**Exercise: electron affinity, ionisation energy and band gap across films with (100) faces**

The table below lists the calculated electron affinity, ionisation energy and band gap of 7 films with (100) faces, obtained with HISS in the unnamed code. The crystal structures used here had previously been relaxed with r2SCAN.

```
crystal,crystal structure,film,electron affinity (eV),ionisation energy (eV),band gap (eV)
CaPdBN(100),P4/nmm,9.3 Å,2.8,3.136,0.3
RhP2(100),P2_1/c,10.6 Å,5.4,5.774,0.4
MgNb2S4(100),Pnnm,5.7 Å,3.7,4.495,0.8
Mg4NiO5(100),C2/m,12.8 Å,3.5,4.453,1.0
FeAsSe(100),P2_1/c,10.7 Å,4.3,5.653,1.4
Ag2S3(100),Fdd2,6.0 Å,4.4,6.605,2.2
V2O5(100),Pmmn,5.3 Å,5.4,10.108,4.7
```

At the top of the range stands V2O5(100), with a band gap of 4.7 eV. At the bottom stands CaPdBN(100), with 0.3 eV. As a rule, though not without exceptions, a higher ionisation energy goes together with a larger band gap in this table. Compare RhP2(100) with Mg4NiO5(100). With 5.774 eV against 4.453 eV, RhP2(100) has the higher ionisation energy, and still its band gap is smaller: 0.4 eV against 1.0 eV.